Below are the outward shift of the neighbours, maximum gap near the Fermi level and defect formation energy for 7 silver vacancies, calculated with r2SCAN as implemented in VASP.

```
crystal	crystal structure	defect	mean outward shift of neighbours (Å)	max. gap near the Fermi level (eV)	defect formation energy (eV)
TaAgO3	R-3c	Ag vacancy, cell of 39 atoms	0.04	2.4	1.00
Ag5PS4Cl2	Amm2	Ag vacancy (3-fold site), cell of 35 atoms	-0.13	2.0	0.96
AgBr	rock salt	Ag vacancy, cell of 31 atoms	0.07	1.4	-0.51
AlGaAg2Te4	I-4	Ag vacancy (site 2 of 2), cell of 31 atoms	-0.19	1.3	0.84
ScZrAgS4	Imma	Ag vacancy, cell of 27 atoms	-0.04	1.0	1.29
InAgSe2	I-42d	Ag vacancy, cell of 31 atoms	-0.18	0.6	1.02
CdAg2GeTe4	I-4	Ag vacancy (site 1 of 2), cell of 31 atoms	-0.25	0.5	0.66
```

The outward shift of the neighbours is largest for the Ag vacancy in AgBr, at 0.07 Å, and smallest for the Ag vacancy in CdAg2GeTe4, at -0.25 Å. There is a general tendency for the maximum gap near the Fermi level to be larger where the outward shift of the neighbours is larger, with some exceptions. The trend breaks for the Ag vacancy in AgBr relative to the Ag vacancy in TaAgO3, where a larger outward shift of the neighbours (0.07 Å rather than 0.04 Å) comes with a maximum gap near the Fermi level that is smaller, namely 1.4 eV rather than 2.4 eV. Each defect is neutral, and its energy is computed for atoms exchanged with the pure elements.